Below are 11 selenium vacancies with their maximum shift of a host atom and gap between filled and empty levels. The values come from calculations with PBEsol, run in VASP.

| crystal | crystal structure | defect | max. shift of a host atom (Å) | gap between filled and empty levels (eV) |
|---|---|---|---|---|
| Hg2TeSe | R3m | Se vacancy, cell of 27 atoms | 2.4 | 0.000 |
| Cd4Te3Se | P3m1 | Se vacancy, cell of 31 atoms | 1.0 | 0.561 |
| CdHg2Se3 | C2 | Se vacancy (3-fold site), cell of 23 atoms | 0.9 | 0.902 |
| Mg2Zn4Te3Se3 | P3m1 | Se vacancy (site 2 of 3), cell of 35 atoms | 0.9 | 1.014 |
| Zn3Cd3Se2S4 | P3m1 | Se vacancy (next to 1 Cd and 3 Zn), cell of 35 atoms | 0.8 | 1.076 |
| MgZnCd4Se6 | Cm | Se vacancy (site 5 of 6), cell of 35 atoms | 0.7 | 1.352 |
| Zn3CdSe2S2 | P3m1 | Se vacancy (next to 3 Cd and 1 Zn), cell of 31 atoms | 0.6 | 1.449 |
| NbSeS | – | Se vacancy, sheet, cell of 35 atoms | 0.6 | 0.000 |
| SnSe | rock salt | Se vacancy, cell of 31 atoms | 0.4 | 0.000 |
| WSeS | – | Se vacancy, sheet, cell of 35 atoms | 0.1 | 1.280 |
| YHSe | P-6m2 | Se vacancy, cell of 23 atoms | 0.1 | 0.601 |

The 3 crystals that contain tellurium have a mean maximum shift of a host atom of 1.4 Å. The others have a mean of 0.5 Å. In this table, the gap between filled and empty levels does not follow the maximum shift of a host atom in any clear way.